We calculate the band gaps of 8 crystals of space group I-4m2 with LAK, running VASP 6.6.1, and collect the results in this table. Before these calculations, we relax all crystal structures with PBEsol. The mean atomic mass does not come from the calculations. It follows directly from the formula.

```
crystal    mean atomic mass (u)  band gap (eV)
Al2InP3                   43.62            2.3
Al2InAs3                  65.59            2.1
Al3SbAs2                  58.76            1.8
Al2InSb3                  89.01            1.5
Al3Sb2P                   59.24            1.4
CaCoNiAs2                 61.51            0.0
Au2PdPbO4                 96.44            0.0
Al2InBi3                 132.62            0.0
```

The data show a tendency for the band gap to fall as the mean atomic mass rises, so crystals with a higher mean atomic mass mostly show a smaller band gap. Compare Al2InAs3 with Al3Sb2P: Al2InAs3 has a higher mean atomic mass (65.59 u against 59.24 u), and still its band gap is larger (2.1 eV against 1.4 eV).

One more exception comes from Al2InSb3 and CaCoNiAs2. Although Al2InSb3 has the higher mean atomic mass, 89.01 u compared with 61.51 u, its band gap of 1.5 eV is larger than the 0.0 eV of CaCoNiAs2. The band gap declines at each step of the series Al2InP3 2.3 eV, Al2InAs3 2.1 eV, Al2InSb3 1.5 eV, Al2InBi3 0.0 eV, in which one element descends its group.